We calculate the densities of states near the Fermi level of 8 crystals that contain copper with TPSS, using VASP, and collect the values in the table below. Before these calculations, the crystal structures are relaxed with PBEsol. The formula fixes the mean atomic mass, so this column does not depend on the calculations. Not every crystal here is known to exist outside of calculations, and this kind of calculation cannot settle whether it can be made.

```
crystal      structure  DOS within 0.2 eV of the Fermi level (states/eV per atom)  mean atomic mass (u)
Al2Ni2CuRu       P-4m2                                                       0.82                 55.99
Al4Cu2W3          C222                                                       0.75                 87.39
CdCu3O4          Pm-3m                                                       0.70                 45.88
Cu3Hg3P4         P-43m                                                       0.64                 91.63
Zr3Ga2Cu4        P-62m                                                       0.54                 74.14
Al3NiCuRu         P3m1                                                       0.51                 50.71
Mg2CdCu3As4      P-42m                                                       0.46                 65.13
Zn3Cu3P4         P-43m                                                       0.41                 51.07
```

In this table, the density of states near the Fermi level does not follow the mean atomic mass in any clear way. The density of states near the Fermi level is highest for Al2Ni2CuRu, at 0.82 states/eV per atom, and lowest for Zn3Cu3P4, at 0.41 states/eV per atom.